Here we have 6 crystals of space group R3. Their densities of states near the Fermi level were computed with rev-vdW-DF2, using Quantum ESPRESSO 7.5. The mean atomic mass simply comes from the formula and is not an output of the calculations.

| crystal | DOS within 0.2 eV of the Fermi level (states/eV per atom) | mean atomic mass (u) |
|---|---|---|
| LiTaAuCl6 | 0.62 | 66.40 |
| TaWMoN3 | 0.49 | 83.79 |
| LiTaAuI6 | 0.65 | 127.36 |
| TaWMoP3 | 0.50 | 92.28 |
| LiTaAuBr6 | 0.63 | 96.03 |
| HfPtMoSe6 | 0.80 | 104.82 |

There is a clear tendency in the table for a higher mean atomic mass to come with a higher density of states near the Fermi level. Look at TaWMoN3 and LiTaAuCl6 to see that the rule is not strict: TaWMoN3 has a higher mean atomic mass (83.79 u against 66.40 u), but a lower density of states near the Fermi level (0.49 states/eV per atom against 0.62 states/eV per atom). The highest density of states near the Fermi level in the table belongs to HfPtMoSe6 (0.80 states/eV per atom), the lowest to TaWMoN3 (0.49 states/eV per atom). In the series LiTaAuCl6 0.62 states/eV per atom, LiTaAuBr6 0.63 states/eV per atom, LiTaAuI6 0.65 states/eV per atom, only one element changes, moving down its group, and the density of states near the Fermi level rises at every step.